# Calculated formation energy and maximum atomic spin moment for crystals that contain oxygen

For 10 crystals that contain oxygen we calculated the formation energy and maximum atomic spin moment with PBEsol, using VASP, and the results are collected in the following table. The mean atomic mass in the table is not a result of the calculations. It follows directly from the formula.

```
crystal	structure	formation energy (eV/atom)	mean atomic mass (u)	max. spin moment of an atom (μB)
LiFeNO4	Pnma	-0.81	20.11	3.5
MnCd3O4	Pm-3m	-1.08	57.02	4.4
LiCo2O4	Imma	-1.24	26.97	2.4
MnSbO3	P6_3/mmc	-1.36	44.94	3.6
Gd2Bi4IClO8	I4/mmm	-2.06	90.05	6.8
V2CrInO8	C2/m	-2.19	33.06	2.6
TiV2AgO6	Cm	-2.22	35.36	1.4
SrCaMn2O6	Fm-3m	-2.34	33.36	2.6
NaTi2O4	Pnma	-2.87	26.10	0.4
Hf2TiVO8	P-1	-3.16	48.65	0.9
```

Of the crystals in the table, LiFeNO4 has the highest formation energy, at -0.81 eV/atom, and Hf2TiVO8 has the lowest formation energy, at -3.16 eV/atom. On the whole, the formation energy goes up with the maximum atomic spin moment: where the maximum atomic spin moment is larger, the formation energy tends to be higher too. Not every pair fits. Gd2Bi4IClO8 has a maximum atomic spin moment of 6.8 μB and LiFeNO4 one of 3.5 μB, so the maximum atomic spin moment of Gd2Bi4IClO8 is larger, but the formation energy of Gd2Bi4IClO8 is lower: -2.06 eV/atom, compared with -0.81 eV/atom for LiFeNO4. The mean formation energy is -2.75 eV/atom for the 3 crystals that contain titanium and -1.58 eV/atom for those that do not.